### Ionisation energy, band gap and electron affinity of films that contain silicon

The table below lists the ionisation energy, band gap and electron affinity of 8 films that contain silicon, calculated with RPBE in VASP. All calculations started from structures that had been relaxed with PBE.

| crystal | crystal structure | film | ionisation energy (eV) | band gap (eV) | electron affinity (eV) |
|---|---|---|---|---|---|
| TiSiO4(110) | I4_1md | 6.6 Å | 7.573 | 2.091 | 5.5 |
| SiGeO4(100) | Cmmm | 15.3 Å | 7.821 | 2.577 | 5.2 |
| HfSiO4(110) | F-43m | 11.7 Å | 5.409 | 0.711 | 4.7 |
| SiO2(110) | rutile | 15.0 Å | 7.771 | 3.759 | 4.0 |
| Si3N4(0001) | P6_3/m | 5.9 Å | 6.019 | 2.268 | 3.8 |
| BeSiN2(110) | I-42d | 5.8 Å | 6.114 | 2.993 | 3.1 |
| SiGe(110) | zinc blende | 6.0 Å, H-capped | 4.715 | 1.621 | 3.1 |
| Si3Ge(010) | P2_1/m | 5.8 Å, H-capped | 5.123 | 2.137 | 3.0 |

The electron affinity was largest for TiSiO4(110) (5.5 eV) and smallest for Si3Ge(010) (3.0 eV). Crystals with a higher ionisation energy mostly had a larger electron affinity as well, though not in every case. BeSiN2(110) and HfSiO4(110) went against the tendency. The ionisation energy was higher for BeSiN2(110) (6.114 eV) than for HfSiO4(110) (5.409 eV), while the electron affinity of BeSiN2(110) (3.1 eV) was smaller than that of HfSiO4(110) (4.7 eV). With almost equal ionisation energies (7.821 eV and 7.771 eV), SiGeO4(100) and SiO2(110) still came out with clearly different electron affinities, 5.2 eV and 4.0 eV.